This table holds calculated change in volume per atom and substitution energy for 19 chlorine-doped crystals. I ran the calculations in GPAW at the PBE level.

| crystal | crystal structure | defect | change in volume (%) | substitution energy (eV) |
|---|---|---|---|---|
| Hf2S | P6_3/mmc | Cl-doped, cell of 24 atoms | 0.1 | 1.79 |
| Cd2As2O7 | C2/m | Cl-doped, cell of 33 atoms | 3.6 | 1.76 |
| Hf3TaC4 | R-3m | Cl-doped, cell of 32 atoms | 2.4 | 1.63 |
| LiGaS2 | I-42d | Cl-doped, cell of 32 atoms | 1.5 | 1.03 |
| Hf2Si2SeS | P4mm | Cl-doped, cell of 24 atoms | 1.5 | 0.87 |
| ZrSiS | P4/nmm | Cl-doped, cell of 24 atoms | 0.5 | 0.86 |
| HfC | rock salt | Cl-doped, cell of 32 atoms | 2.5 | 0.74 |
| GaCuTeS | I2_12_12_1 | Cl-doped, cell of 32 atoms | 3.5 | 0.72 |
| ZnCdTeSe | R3m | Cl-doped, cell of 28 atoms | 1.7 | 0.64 |
| Na2Ga2Se3 | C2/m | Cl-doped, cell of 28 atoms | 1.4 | 0.38 |
| Ge4TeSe2S | R3m | Cl-doped, cell of 32 atoms | 0.9 | 0.33 |
| BaCu2Se2 | I4/mmm | Cl-doped, cell of 25 atoms | 4.3 | 0.25 |
| Ge2SnTe2Se | P3m1 | Cl-doped, cell of 24 atoms | -0.7 | 0.11 |
| K2S | antifluorite | Cl-doped, cell of 24 atoms | 3.3 | 0.06 |
| Cd2HgS3 | Imm2 | Cl-doped, cell of 30 atoms | 2.4 | -0.04 |
| Se | Pbam | Cl-doped, cell of 32 atoms | 1.1 | -0.09 |
| SnPbSeS | Pmm2 | Cl-doped, cell of 32 atoms | 0.5 | -0.23 |
| ZnGeSeC | R3m | Cl-doped, cell of 28 atoms | 0.4 | -0.32 |
| SnS2 | Fd-3m | Cl-doped, cell of 24 atoms | 1.0 | -0.41 |

In this table the largest change in volume per atom belongs to Cl-doped BaCu2Se2, with 4.3 %, and the smallest change in volume per atom to Cl-doped Ge2SnTe2Se, with -0.7 %. There is no clear tendency linking the substitution energy with the change in volume per atom among these crystals. In substitution energy, Cl-doped Hf2S and Cl-doped Cd2As2O7 are almost equal, at 1.79 eV and 1.76 eV. In change in volume per atom they are not, at 0.1 % and 3.6 %. For the crystals that contain germanium, 3 in all, the change in volume per atom averages 0.2 %, while the others average 2.0 %. The defects carry no charge, and each energy assumes that atoms are exchanged with the pure elements.